## Crystals of space group Cm that contain oxygen and their formation energy and band gap

The table below lists the formation energy and band gap of 16 crystals of space group Cm that contain oxygen, as calculated with PBEsol in SIESTA. The mean atomic mass is not a result of the calculations. It follows directly from the chemical formula. Calculations of this kind do not show whether all of these crystals can be made, and some of them exist only on paper.

| crystal | mean atomic mass (u) | formation energy (eV/atom) | band gap (eV) |
|---|---|---|---|
| Mg3Zn2CdO6 | 34.34 | -2.041 | 1.39 |
| ScIn3O6 | 48.54 | -2.182 | 1.58 |
| TiTaNbVO8 | 41.72 | -2.893 | 0.00 |
| ScAl3O6 | 22.19 | -3.258 | 4.22 |
| Sc2GaInSiO8 | 33.12 | -2.688 | 2.85 |
| HfTi2NbO8 | 41.26 | -3.161 | 0.00 |
| Mg2CuGeO4 | 31.10 | -1.777 | 0.00 |
| ScGa3O6 | 35.01 | -2.410 | 2.52 |
| MgZn4CdO6 | 41.19 | -1.673 | 0.88 |
| Al2SiGeO7 | 24.24 | -2.634 | 3.39 |
| BaSr3Cu4O8 | 48.90 | -1.810 | 0.00 |
| ZnCdSn4O6 | 62.39 | -1.215 | 1.02 |
| Li3TaNb2O9 | 35.44 | -2.726 | 2.53 |
| MgZnSn2O6 | 42.31 | -1.911 | 1.27 |
| Sc3GaO6 | 30.06 | -3.294 | 3.66 |
| YSc2GaSiO8 | 31.12 | -3.077 | 3.20 |

Consider the series ScAl3O6 4.22 eV, ScGa3O6 2.52 eV, ScIn3O6 1.58 eV. Only one element differs from step to step, each time the next one down its group, and the band gap becomes smaller at each step. On the whole, the crystals with the higher mean atomic mass are those with the smaller band gap. ScIn3O6 and Mg2CuGeO4 form an exception: with mean atomic mass values of 48.54 u and 31.10 u, the band gap of ScIn3O6 (1.58 eV) is larger than that of Mg2CuGeO4 (0.00 eV). Another case that does not follow the tendency concerns ZnCdSn4O6 and TiTaNbVO8. ZnCdSn4O6 has the higher mean atomic mass of the two (62.39 u compared with 41.72 u), whereas its band gap is larger, at 1.02 eV compared with 0.00 eV for TiTaNbVO8. With mean atomic mass values of 31.10 u and 31.12 u, Mg2CuGeO4 and YSc2GaSiO8 are close in this respect. Their band gaps, 0.00 eV and 3.20 eV, are not.